The table covers 7 films that contain yttrium. For each one it lists the minimum direct gap and ionisation energy, as calculated in the unnamed code with LDA.

```
crystal          crystal structure    film  minimum direct gap (eV)  ionisation energy (eV)
LaYO3(001)                    C2/m  11.4 Å                      3.6                    5.31
YBiTeO2(100)                  I4mm   3.9 Å                      1.6                    4.67
La2YScO6(010)                   Cm   7.5 Å                      3.1                    4.58
NaYAsBr(11-20)                 R3m   8.2 Å                      1.5                    4.47
Y4Te4SeS(100)                 Imm2   8.9 Å                      0.5                    4.34
YSc2In2N5(010)                Imm2   6.9 Å                      0.8                    4.22
Y2ScInN4(11-20)               R-3m   5.0 Å                      0.3                    3.58
```

As a rule, the crystals with a larger minimum direct gap also have a higher ionisation energy, though the rule is not strict. A counterexample is La2YScO6(010), which has a larger minimum direct gap than YBiTeO2(100) (3.1 eV against 1.6 eV) and still an ionisation energy that is lower (4.58 eV against 4.67 eV). The ionisation energy runs from 3.58 eV for Y2ScInN4(11-20) up to 5.31 eV for LaYO3(001).